**Films with (110) faces that contain nitrogen and their band gap, ionisation energy, mean nearest-neighbour distance and electron affinity**

The following table contains calculated values: the band gap, ionisation energy, mean nearest-neighbour distance and electron affinity of 16 films with (110) faces that contain nitrogen, obtained with PBEsol in VASP.

```
crystal	crystal structure	film	band gap (eV)	ionisation energy (eV)	mean nearest-neighbour distance (Å)	electron affinity (eV)
BN(110)	zinc blende	8.9 Å	2.205	6.7	1.520	4.476
Mg2Si3GeN6(110)	–	10 Å, Ge at the surface	2.108	5.5	1.792	3.366
SiN2(110)	Pa-3	7.9 Å	0.336	5.4	1.583	5.066
InAlN2(110)	I-42d	6.6 Å	0.988	5.3	1.902	4.331
LiSi2N3(110)	Cmc2_1	4.6 Å	3.284	5.3	1.727	1.997
In2AsN(110)	–	9 Å, N at the surface	0.167	4.9	2.292	4.697
CuSi2N3(110)	Cmc2_1	9.5 Å	2.188	4.7	1.735	2.554
ScAl2InN4(110)	Imma	10.8 Å	1.478	4.4	2.080	2.888
ScAlGaN3(110)	I4mm	6.5 Å	1.487	4.2	2.029	2.704
Sc2GaInN4(110)	P4/mmm	9.0 Å	0.259	4.1	2.141	3.815
LiZnN(110)	half-Heusler	5.2 Å	0.719	4.1	2.034	3.343
Sc2GaN3(110)	I4/mmm	4.4 Å	1.191	3.8	2.107	2.646
YAl2N3(110)	Cmc2_1	15.0 Å	2.169	3.8	1.928	1.628
Sc3Al2N5(110)	I4/mmm	6.5 Å	0.939	3.7	2.061	2.716
ScAlN2(110)	P4/mmm	6.4 Å	1.276	3.6	2.063	2.353
YScN2(110)	P4/mmm	4.7 Å	0.271	2.8	2.177	2.574
```

The band gap ranges from 0.167 eV for In2AsN(110) to 3.284 eV for LiSi2N3(110). As the mean nearest-neighbour distance increases, the band gap mostly decreases. ScAl2InN4(110) and SiN2(110) form an exception: with mean nearest-neighbour distance values of 2.080 Å and 1.583 Å, the band gap of ScAl2InN4(110) (1.478 eV) is larger than that of SiN2(110) (0.336 eV). Of the crystals in the table, 4 contain silicon. Their mean band gap is 1.979 eV, and that of the others 1.096 eV.